Computed minimum direct gap and mean nearest-neighbour distance for a set of films with (001) faces

In this example, 10 films with (001) faces are compared. Their minimum direct gap and mean nearest-neighbour distance were calculated with r2SCAN, using the unnamed code.

```
crystal            crystal structure                     film  minimum direct gap (eV)  mean nearest-neighbour distance (Å)
BaO2(001)                     I4/mmm                    6.9 Å                      3.0                                1.874
La5Bi5Se2O18(001)                  –  10 Å, Se at the surface                      0.5                                2.170
SrHfO3(001)                     Pnma                    8.6 Å                      4.1                                2.107
Sr2NF(001)                     Fd-3m                    7.9 Å                      1.1                                2.547
ScVO4(001)                    I4_1/a                    5.3 Å                      3.3                                1.772
Ca2VN3(001)                     C2/c                   11.5 Å                      1.9                                1.973
RuP4(001)                        P-1                   18.6 Å                      0.7                                2.215
SiO2(001)                   P4_12_12                    5.3 Å                      4.1                                1.562
SnO2(001)                       Pbcn                   10.5 Å                      1.1                                2.015
LuGaO3(001)                     C2/m                    6.0 Å                      2.6                                1.885
```

For Sr2NF(001), the mean nearest-neighbour distance is largest in the table, at 2.547 Å. For SiO2(001), it is smallest, at 1.562 Å. In general, the mean nearest-neighbour distance tends to be smaller where the minimum direct gap is larger. This is a tendency, not a strict rule. Not all crystals follow the trend, as SrHfO3(001) and LuGaO3(001) show. The minimum direct gap is larger for SrHfO3(001) (4.1 eV versus 2.6 eV), but the mean nearest-neighbour distance of SrHfO3(001), 2.107 Å, is larger than that of LuGaO3(001), 1.885 Å.